The work function and density of states near the Fermi level in this table belong to 12 films with (11-20) faces and result from calculations with PBE in VASP.

```
crystal            crystal structure                     film  work function (eV)  DOS within 0.2 eV of the Fermi level (states/eV per atom)
Ag2Au5Pd3(11-20)                   –   7 Å, Ag at the surface                 4.8                                                      0.384
VAlC2(11-20)                    P3m1                    5.1 Å                 4.1                                                      0.392
AuGe2SbTe5(11-20)               P3m1                    8.5 Å                 4.6                                                      0.421
HfTaN2(11-20)                  P-6m2                    6.1 Å                 4.0                                                      0.433
CaAlSi(11-20)                      –  10 Å, Ca at the surface                 4.1                                                      0.459
TaW2N3(11-20)                  P-6m2                    8.7 Å                 4.4                                                      0.515
ScVC2(11-20)                    R-3m                    4.6 Å                 3.9                                                      0.580
Nb2MoCN2(11-20)                P-6m2                    5.9 Å                 4.1                                                      0.653
Al3NiPt(11-20)                  P3m1                    4.2 Å                 4.6                                                      0.661
TiNbN2(11-20)                  P-6m2                    8.9 Å                 3.9                                                      0.665
Hf3N2(11-20)                     R3m                    4.8 Å                 3.5                                                      0.774
Sc2Al5(11-20)                      –  10 Å, Sc at the surface                 3.4                                                      0.937
```

You can see a tendency for the work function to be smaller where the density of states near the Fermi level is higher. Al3NiPt(11-20) does not fit this tendency: its density of states near the Fermi level is higher than that of HfTaN2(11-20) (0.661 states/eV per atom against 0.433 states/eV per atom), yet its work function is larger, 4.6 eV against 4.0 eV. Sc2Al5(11-20) has the highest density of states near the Fermi level in the table, 0.937 states/eV per atom, and Ag2Au5Pd3(11-20) has the lowest, 0.384 states/eV per atom.